Volume per atom, formation energy and band gap in a set of crystals of space group P1

The table below lists the volume per atom, formation energy and band gap of 11 crystals of space group P1, as calculated with PBEsol in VASP.

```
crystal         volume per atom (Å³)  formation energy (eV/atom)  band gap (eV)
Al3InP2O10                    10.313                       −2.55          3.605
NaCa2LiSi2H2O8                11.179                       −2.55          4.747
Nb4AsP3O16                    12.992                       −2.19          2.214
MgZn2CdO4                     13.469                       −1.63          0.739
ZnGa2S4                       20.296                       −0.74          1.707
CuAg3Ge2S6                    20.606                       −0.25          0.000
Al5InAs2P4                    21.965                       −0.47          1.344
La8SeS7O4                     22.155                       −2.72          2.116
Zr3HfSe8                      22.600                       −1.26          0.200
Si4Ge4SnPb3                   26.050                        0.20          0.000
Ga2In4Sb3AsP2                 28.109                       −0.14          0.000
```

A larger volume per atom is usually accompanied by a smaller band gap in this table. Not every pair follows the trend. La8SeS7O4, whose volume per atom is larger than that of MgZn2CdO4 (22.155 Å³ versus 13.469 Å³), has a band gap of 2.116 eV, which is larger than the 0.739 eV found for MgZn2CdO4. Of all the entries, Ga2In4Sb3AsP2 shows the largest volume per atom (28.109 Å³) and Al3InP2O10 the smallest (10.313 Å³).